### Densities of states near the Fermi level in a set of crystals of space group P-6m2 that contain scandium

The densities of states near the Fermi level shown below were not measured but calculated, with PBE in FLEUR MaX-R8.1, for 11 crystals of space group P-6m2 that contain scandium. Before these calculations, the crystal structures had already been relaxed with a different method, PBEsol. The mean atomic mass is listed only for comparison, since it can be found from the formula without any calculation.

```
crystal    DOS within 0.2 eV of the Fermi level (states/eV per atom)  mean atomic mass (u)
Sc4ZnPb                                                        1.386                 75.40
BaSc2Zr                                                        1.453                 79.62
ScTi6Nb                                                        1.109                 53.13
ScHg2Se3F                                                      0.107                100.29
LuMg6Sc                                                        0.867                 45.72
Sc3Hf                                                          1.766                 78.34
Sc2AlAs3                                                       0.194                 56.94
Sc2V                                                           1.058                 46.95
Sc4HgPb                                                        1.403                 97.94
Sc2AlBi3                                                       0.357                123.97
Sc2CO                                                          0.067                 29.48
```

Knowing the density of states near the Fermi level of a crystal in this table does not tell us much about its mean atomic mass, since the two show no clear relation here. If we sort the table by density of states near the Fermi level, Sc3Hf comes out on top with 1.766 states/eV per atom, and Sc2CO sits at the bottom with 0.067 states/eV per atom.